We consider here 8 crystals of space group Pm, whose band gaps were computed with r2SCAN in Quantum ESPRESSO 7.5 and are listed in the table that follows. The calculations start from structures that had been relaxed with LDA. The mean atomic mass is not a result of the calculations but follows directly from the chemical formula.

```
crystal,mean atomic mass (u),band gap (eV)
RbKH4N2,20,2.780
KNaH4N2,12,2.603
Ta3VO10,54,1.425
Zn5Hg3S8,74,1.166
Mn3PtIrMo3,105,0.000
Mn3AuIrMo3,105,0.000
TiNi2PdSi4,48,0.000
Hf5Nb3,146,0.000
```

Taken as a whole, the table shows the mean atomic mass decreasing as the band gap increases, albeit not in every case. Compare Zn5Hg3S8 with TiNi2PdSi4: the band gap is larger for Zn5Hg3S8 (1.166 eV, against 0.000 eV), whereas the mean atomic mass is higher (74 u, against 48 u).